Table of minimum direct gap, effective hole mass and formation energy for a set of crystals that contain indium

This table brings together the minimum direct gap, effective hole mass and formation energy of 8 crystals that contain indium. The numbers come from calculations with PBEsol in Quantum ESPRESSO 7.5.

| crystal | structure | minimum direct gap (eV) | hole mass (mₑ) | formation energy (eV/atom) |
|---|---|---|---|---|
| Cs2LiInCl6 | R-3m | 3.34 | 1.574 | -1.744 |
| YAl4InN6 | P3m1 | 1.51 | 0.791 | -1.116 |
| Al2Ga3InN6 | R3 | 1.97 | 0.529 | -0.789 |
| AlInS3 | R-3c | 1.22 | 0.309 | -0.741 |
| InI | Cmcm | 0.94 | 0.189 | -0.601 |
| Al2In5N7 | C2 | 0.53 | 0.212 | -0.420 |
| Al4In2As5P | Cm | 1.16 | 0.217 | -0.353 |
| AlIn2SbP2 | I-4m2 | 0.38 | 0.114 | -0.211 |

Sorting the table by minimum direct gap shows that the effective hole mass mostly increases along with it, in the sense that a larger minimum direct gap tends to go with a larger effective hole mass. Compare Al2Ga3InN6 with YAl4InN6: the minimum direct gap is larger for Al2Ga3InN6 (1.97 eV against 1.51 eV), while the effective hole mass is smaller (0.529 mₑ against 0.791 mₑ). Cs2LiInCl6 stands out with the largest minimum direct gap in the table (3.34 eV), and AlIn2SbP2 has the smallest minimum direct gap (0.38 eV).